The table lists the calculated effective hole mass and volume per atom of 19 crystals of space group Cm. All values were obtained with LDA in SIESTA 5.4.2.

| crystal | hole mass (mₑ) | volume per atom (Å³) |
|---|---|---|
| TaNbAl2O8 | 2.658 | 11.507 |
| Ga5InN6 | 0.458 | 11.801 |
| Li3TaNb2O9 | 1.549 | 11.994 |
| ZrSi2SnSO7 | 1.221 | 12.320 |
| In2SiSnO7 | 2.391 | 12.865 |
| Ti4Pb2ClO9F | 3.314 | 13.089 |
| TaNb3N4O4 | 1.086 | 13.196 |
| Ta2PdBr3N3 | 0.587 | 17.281 |
| Mg2Sn2SeS3 | 0.512 | 21.378 |
| Zn4TeSe2S | 0.246 | 22.639 |
| Ga3Se2S | 0.234 | 22.794 |
| AlGa4Sb2P3 | 0.156 | 22.893 |
| Al3Se2S | 0.440 | 23.137 |
| Mg3Zn3Se5S | 0.354 | 23.398 |
| MgPb3Se2S2 | 0.187 | 24.763 |
| Zn5Te4Se | 0.195 | 26.627 |
| In3Se2S | 0.106 | 27.242 |
| AlIn3Se4 | 0.156 | 27.453 |
| Cd6Te4SeS | 0.122 | 30.806 |

Where the volume per atom is larger, the effective hole mass is mostly smaller. One deviation from the trend is found when Ti4Pb2ClO9F is compared with Ga5InN6: with a larger volume per atom (13.089 Å³ against 11.801 Å³), Ti4Pb2ClO9F nevertheless has an effective hole mass that is larger (3.314 mₑ against 0.458 mₑ). Averaged over the 6 crystals that contain oxygen, the effective hole mass is 2.037 mₑ. For the other crystals, the average is 0.289 mₑ. Comparable values of the volume per atom are obtained for Ti4Pb2ClO9F and TaNb3N4O4 (13.089 Å³ and 13.196 Å³). Their effective hole masses, however, are clearly different: 3.314 mₑ for Ti4Pb2ClO9F and 1.086 mₑ for TaNb3N4O4. Descending the group in the series Al3Se2S 0.440 mₑ, Ga3Se2S 0.234 mₑ, In3Se2S 0.106 mₑ leads to a lower effective hole mass at every step.